I used SevenNet 0.13.0 with SevenNet-0 to calculate the minimum optical phonon frequency, mean nearest-neighbour distance and maximum zone-centre phonon frequency without LO shift of 9 crystals that contain oxygen. The table collects the results. No calculation was needed for the mean atomic mass, since the formula fixes it.

```
crystal	structure	mean atomic mass (u)	min. optical phonon at Γ (cm⁻¹)	mean nearest-neighbour distance (Å)	max. phonon at Γ, no LO shift (cm⁻¹)
ZrHfSiGeO8	I-4m2	41.5	119.5	1.776	937.5
MgMoO4	Cmcm	30.7	100.8	1.840	908.6
Sr3ZrRuO7	I4mm	47.3	33.0	2.166	635.2
ZrGeO4	Pmma	38.0	-36.7	1.958	688.3
SrCaNb2O6	I-42m	41.0	-81.0	2.157	694.1
LaYAl2O6	I-42m	37.8	-117.0	2.014	736.4
HfNbO4	I4_1/amd	55.9	-159.7	2.191	591.4
ScInO3	cubic perovskite	41.6	-229.8	2.209	587.7
LiAlSn2O6	P4/mmm	36.7	-329.2	2.159	809.0
```

The minimum optical phonon frequency ranges from -329.2 cm⁻¹ for LiAlSn2O6 to 119.5 cm⁻¹ for ZrHfSiGeO8. Crystals with a larger mean nearest-neighbour distance mostly have a lower minimum optical phonon frequency. The tendency does not hold for Sr3ZrRuO7 and LaYAl2O6. The mean nearest-neighbour distance of Sr3ZrRuO7 is larger (2.166 Å against 2.014 Å), but its minimum optical phonon frequency (33.0 cm⁻¹) is higher than that of LaYAl2O6 (-117.0 cm⁻¹). HfNbO4 and LiAlSn2O6 also go against the tendency: HfNbO4 has the larger mean nearest-neighbour distance (2.191 Å against 2.159 Å), yet its minimum optical phonon frequency is higher than that of LiAlSn2O6 (-159.7 cm⁻¹ against -329.2 cm⁻¹). In mean nearest-neighbour distance, Sr3ZrRuO7 and LiAlSn2O6 are almost equal, at 2.166 Å and 2.159 Å. In minimum optical phonon frequency they are not, at 33.0 cm⁻¹ and -329.2 cm⁻¹. Negative entries in the frequency column are imaginary frequencies written with a minus sign. They show that the structure as listed is not stable.